# Films that contain germanium: density of states near the Fermi level and work function

The table lists the density of states near the Fermi level and work function of 11 films that contain germanium, calculated with PW91 in SIESTA. All structures were first relaxed with PBE, a method other than the one used here.

```
crystal          crystal structure    film  DOS within 0.2 eV of the Fermi level (states/eV per atom)  work function (eV)
NiPdGe2(100)                Pmn2_1   3.6 Å                                                      0.586                4.77
Si2Ge3C3(11-20)               P3m1   8.2 Å                                                      0.255                4.58
Si2GeC(11-20)                  R3m   7.1 Å                                                      0.205                4.57
SiGe4C3(11-20)                P3m1   6.7 Å                                                      0.234                4.54
RhGe(001)                     Pnma  13.0 Å                                                      0.483                4.35
WSiGe(010)                    Cmcm   8.1 Å                                                      0.586                4.33
Ni2SiGe(010)                P2_1/m   5.1 Å                                                      0.543                4.33
ZrPtGe2(100)                Pmn2_1   8.2 Å                                                      0.525                3.96
TiSiGe(001)                   C2/c   6.5 Å                                                      0.990                3.78
GePb2(100)                   I-4m2   4.7 Å                                                      0.667                3.75
Zr2SiGe(010)                P2_1/m   3.9 Å                                                      0.698                3.65
```

Crystals with a larger work function tend to have a lower density of states near the Fermi level. NiPdGe2(100) and RhGe(001) run against this tendency. NiPdGe2(100) has the larger work function of the two (4.77 eV against 4.35 eV), yet its density of states near the Fermi level is higher (0.586 states/eV per atom against 0.483 states/eV per atom). TiSiGe(001) shows the highest density of states near the Fermi level, 0.990 states/eV per atom. At the other end, Si2GeC(11-20) has the lowest density of states near the Fermi level, 0.205 states/eV per atom. The work function is almost equal for TiSiGe(001) (3.78 eV) and GePb2(100) (3.75 eV), whereas the density of states near the Fermi level is 0.990 states/eV per atom and 0.667 states/eV per atom, respectively.